Surface energy, band gap and density of states near the Fermi level of films with (001) faces

The following table summarizes the surface energy, band gap and density of states near the Fermi level of 7 films with (001) faces, as calculated with GPAW at the r2SCAN level.

| crystal | crystal structure | film | surface energy (J/m²) | band gap (eV) | DOS within 0.2 eV of the Fermi level (states/eV per atom) |
|---|---|---|---|---|---|
| Ti2Cu(001) | I4/mmm | 5.3 Å | 2.80 | 0.000 | 2.58 |
| TaAg(001) | P4/nmm | 6.0 Å | 4.26 | 0.000 | 1.77 |
| Rh(001) | fcc | 5.7 Å | 2.49 | 0.000 | 1.48 |
| Ta2NbSi6(001) | C222 | 19.7 Å | 2.54 | 0.000 | 0.53 |
| PdSn(001) | Pnma | 12.6 Å | 1.07 | 0.000 | 0.45 |
| Ni2SiGe(001) | P2_1/m | 11.3 Å | 1.56 | 0.000 | 0.39 |
| PtGe(001) | Pnma | 15.2 Å | 1.24 | 0.000 | 0.33 |

On the whole, crystals with a higher density of states near the Fermi level are found to have a higher surface energy. A deviation is observed for Ti2Cu(001) compared with TaAg(001). Its density of states near the Fermi level is higher (2.58 states/eV per atom against 1.77 states/eV per atom), but its surface energy (2.80 J/m²) is lower than that of TaAg(001) (4.26 J/m²). The lowest surface energy is obtained for PdSn(001), with 1.07 J/m², and the highest for TaAg(001), with 4.26 J/m².